The table below lists the formation energy and density of states near the Fermi level of 10 crystals that contain copper, calculated with PBE in Quantum ESPRESSO 7.5. Unlike the other columns, the mean atomic mass is not calculated but is determined by the formula alone.

```
crystal	structure	mean atomic mass (u)	formation energy (eV/atom)	DOS within 0.2 eV of the Fermi level (states/eV per atom)
ZnAl4Cu	I422	39.48	-0.05	0.28
In5Cu2	I4/mmm	100.17	0.09	0.45
Cu3TeC	Pmmm	66.05	0.53	0.69
ZrCdCu2	Heusler	82.68	-0.17	0.35
Al4Cu	I4/mmm	34.29	-0.08	0.34
FeCuRe2	Pmm2	122.95	0.22	0.77
LiCuH2	P4/mmm	18.13	-0.10	0.06
Co3Cu	R-3m	60.09	0.07	0.99
CuW	P4/nmm	123.69	0.34	0.58
Cu2Au	CdI2 type	108.02	0.05	0.30
```

Crystals with a higher formation energy tend to have a higher density of states near the Fermi level as well, although the relation is not strict. The tendency does not hold for ZnAl4Cu and ZrCdCu2. The formation energy is −0.05 eV/atom for ZnAl4Cu and −0.17 eV/atom for ZrCdCu2, but the density of states near the Fermi level of ZnAl4Cu, 0.28 states/eV per atom, is lower than the 0.35 states/eV per atom of ZrCdCu2. The formation energy ranges from −0.17 eV/atom for ZrCdCu2 to 0.53 eV/atom for Cu3TeC.